We begin with a table of 8 crystals that contain zinc and their volume per atom and shear modulus. The values come from calculations with PET-MAD-S 1.6, carried out in UPET.

\begin{tabular}{lrrr}
\hline
crystal & structure & volume per atom (Å³) & shear modulus (GPa) \\
\hline
MgZnGeSb2 & P-6m2 & 26.463 & 8.8 \\
ZnCdHgSe3 & P3m1 & 26.998 & 17.7 \\
ZnPtSn2 & P-3m1 & 21.160 & 26.1 \\
MgSc4ZnSe8 & F-43m & 24.335 & 27.6 \\
Zn8Te3Se3S2 & Pm & 24.025 & 27.6 \\
Zn5TeS4 & R3m & 21.249 & 31.9 \\
Zn2SeS & P3m1 & 21.145 & 32.0 \\
Li4Zn4SbP3 & P-43m & 16.829 & 47.3 \\
\hline
\end{tabular}

Among the crystals in the table, ZnCdHgSe3 has the largest volume per atom (26.998 Å³), and Li4Zn4SbP3 has the smallest volume per atom (16.829 Å³). If we compare the volume per atom with the shear modulus, we see a general tendency for a larger volume per atom to come with a lower shear modulus. We should not read too much into this tendency. For MgSc4ZnSe8 the volume per atom is 24.335 Å³ and for ZnPtSn2 it is 21.160 Å³, so MgSc4ZnSe8 has the larger volume per atom. Its shear modulus, however, is higher, at 27.6 GPa against 26.1 GPa.